Listed here are the change in volume per atom and maximum gap near the Fermi level of 11 zinc-doped crystals. Each value was computed with r2SCAN in the unnamed code.

```
crystal,crystal structure,defect,change in volume (%),max. gap near the Fermi level (eV)
Ge,P4_32_12,"Zn-doped, cell of 48 atoms",0.1,0.304
Cu2SiS3,Cmc2_1,"Zn-doped, cell of 36 atoms",1.1,0.623
AlIn3N4,Pm,"Zn-doped, cell of 32 atoms",0.9,0.727
AlAgHg2S4,I-42m,"Zn-doped, cell of 40 atoms",0.0,0.840
CdHgS2,Pna2_1,"Zn-doped, cell of 32 atoms",-1.8,0.851
GaIn3AsP3,Cm,"Zn-doped, cell of 32 atoms",-1.7,0.910
AlAg2BS4,I-4,"Zn-doped, cell of 40 atoms",2.5,2.531
Li2S,antifluorite,"Zn-doped, cell of 48 atoms",1.5,3.171
GaAlN2,Cm,"Zn-doped, cell of 36 atoms",0.3,3.311
SiO2,P4_2/mnm,"Zn-doped, cell of 24 atoms",3.9,6.227
CaF2,fluorite,"Zn-doped, cell of 24 atoms",-1.4,7.095
```

The maximum gap near the Fermi level ranges from 0.304 eV for Zn-doped Ge to 7.095 eV for Zn-doped CaF2. The maximum gap near the Fermi level does not follow the change in volume per atom in any clear way.